We look at 8 crystals of space group C2/m. The table gives their band gap and formation energy. The values were calculated in VASP 6.6.1 with rev-vdW-DF2.

```json
[
  {"crystal": "PdAs6H12O4", "band gap (eV)": 1.169, "formation energy (eV/atom)": -0.223},
  {"crystal": "PdGeS3", "band gap (eV)": 1.037, "formation energy (eV/atom)": -0.443},
  {"crystal": "Pt2SnS6", "band gap (eV)": 0.951, "formation energy (eV/atom)": -0.499},
  {"crystal": "FePO3", "band gap (eV)": 0.324, "formation energy (eV/atom)": -1.511},
  {"crystal": "Ga2GePbTe2", "band gap (eV)": 0.000, "formation energy (eV/atom)": -0.090},
  {"crystal": "ScB2N3", "band gap (eV)": 0.000, "formation energy (eV/atom)": -1.258},
  {"crystal": "Ca2Si2Te3S3", "band gap (eV)": 0.000, "formation energy (eV/atom)": -0.827},
  {"crystal": "NiPTe3", "band gap (eV)": 0.000, "formation energy (eV/atom)": -0.006}
]
```

Sort the crystals by band gap. The formation energy then rises and falls without a clear trend.